# Crystals of space group P6_3mc: density and mean nearest-neighbour distance

I calculated the density and mean nearest-neighbour distance of 13 crystals of space group P6_3mc with PBE in the unnamed plane-wave code, and the table below lists the results. The mean atomic mass is not a result of the calculations. It follows from the formula.

\begin{tabular}{lrrr}
\hline
crystal & density (g/cm³) & mean nearest-neighbour distance (Å) & mean atomic mass (u) \\
\hline
Na6MgO4 & 2.5 & 2.19 & 20.6 \\
GeC & 5.8 & 1.99 & 42.3 \\
CdO & 6.3 & 2.22 & 64.2 \\
VGaGe2 & 5.9 & 2.54 & 66.5 \\
MgAg6O4 & 7.6 & 2.19 & 66.9 \\
CdS & 4.6 & 2.57 & 72.2 \\
Mg3ZnTe4 & 4.1 & 2.73 & 81.1 \\
CdSe & 5.3 & 2.68 & 95.7 \\
TaC & 11.4 & 2.09 & 96.5 \\
ErNbInC & 8.7 & 2.48 & 96.7 \\
La7Co3 & 6.9 & 2.81 & 114.9 \\
La7Pd3 & 6.9 & 3.00 & 129.2 \\
La7Ir3 & 8.6 & 2.92 & 154.9 \\
\hline
\end{tabular}

The mean nearest-neighbour distance of La7Pd3, 3.00 Å, is the largest mean nearest-neighbour distance here, while that of GeC, 1.99 Å, is the smallest mean nearest-neighbour distance. Where the mean atomic mass is higher, the mean nearest-neighbour distance is usually larger too. The rule is not strict. Compare TaC and VGaGe2. The mean atomic mass of TaC is higher (96.5 u against 66.5 u), and still its mean nearest-neighbour distance is smaller (2.09 Å against 2.54 Å).